Calculated lattice parameter c, minimum optical phonon frequency and density of crystals of space group P4mm

We ran PBE+D3(BJ) calculations in GPAW for 6 crystals of space group P4mm. The table gives the resulting lattice parameter c, minimum optical phonon frequency and density for each of them.

```
crystal     c (Å)  min. optical phonon at Γ (cm⁻¹)  density (g/cm³)
Li2Be2CS   5.5768                            205.4              2.1
Li2Be2SeC  5.8087                            176.3              3.2
MgGeO3     4.6852                            -66.4              4.2
ZnSnO2     4.4527                            145.0              5.4
SrSnO2     3.8393                            143.4              5.9
SnPbO2     4.8630                             96.7              8.0
```

At the top of the range, the minimum optical phonon frequency of Li2Be2CS is highest, at 205.4 cm⁻¹. At the bottom sits MgGeO3, with -66.4 cm⁻¹. The minimum optical phonon frequency and the density pull in opposite directions. A higher minimum optical phonon frequency usually means a lower density. An exception to this trend shows up with SrSnO2 and MgGeO3. Although SrSnO2 has the higher minimum optical phonon frequency of the two (143.4 cm⁻¹ against -66.4 cm⁻¹), its density is higher, at 5.9 g/cm³ against 4.2 g/cm³. Negative values in this table of phonon frequencies are imaginary frequencies, listed with a minus sign by convention. Where they appear, the structure is not stable as given.